## Lattice parameter a and density of crystals with the diamond structure

The table lists lattice parameter a and density for 12 crystals with the diamond structure, calculated at the PBE level with VASP.

```
crystal  a (Å)  density (g/cm³)
O          4.4              2.5
Au         6.2             11.1
Br         7.0              3.1
Re         5.6             13.8
Se         6.3              4.1
As         6.1              4.3
Pd         5.8              7.3
Mo         5.7              6.9
Rh         5.5              8.1
Ba         7.8              3.8
Ta         6.1             10.5
Li         5.9              0.5
```

No clear trend links the density to the lattice parameter a for these crystals. The lattice parameter a ranges from 4.4 Å for O to 7.8 Å for Ba.